Calculated with HSE06 in the unnamed code: maximum atomic spin moment and maximum gap near the Fermi level of 8 point defects in crystals that contain potassium. Before these calculations, all structures had been relaxed with r2SCAN.

| crystal | crystal structure | defect | max. spin moment of an atom (μB) | max. gap near the Fermi level (eV) |
|---|---|---|---|---|
| KSn2Cl5 | I4/mcm | 12.5% In | 0.3 | 1.5 |
| KNbO3 | P4mm | K vacancy, cell of 29 atoms | 0.2 | 2.3 |
| KBi2SbO6 | R3 | K vacancy, cell of 39 atoms | 0.1 | 2.5 |
| K3TaO8 | I-42m | K vacancy (4-fold site), cell of 23 atoms | 0.1 | 4.7 |
| KLi4NbO5 | P-1 | Li-on-Nb antisite, cell of 44 atoms | 0.8 | 2.7 |
| KBe2BO3F2 | R32 | K vacancy, cell of 35 atoms | 0.1 | 8.1 |
| K2NbSbO6 | Pmm2 | Sb vacancy, cell of 39 atoms | 0.8 | 1.1 |
| K2MnS2 | Ibam | 25% As | 4.2 | 1.4 |

- The maximum gap near the Fermi level ranges from 1.1 eV for the Sb vacancy in K2NbSbO6 to 8.1 eV for the K vacancy in KBe2BO3F2.
- As a rule, where the maximum gap near the Fermi level is larger, the maximum atomic spin moment is smaller.
- Against the trend, the Li-on-Nb antisite in KLi4NbO5 has a larger maximum gap near the Fermi level than the K vacancy in KNbO3, 2.7 eV against 2.3 eV, and a maximum atomic spin moment that is larger, 0.8 μB against 0.2 μB.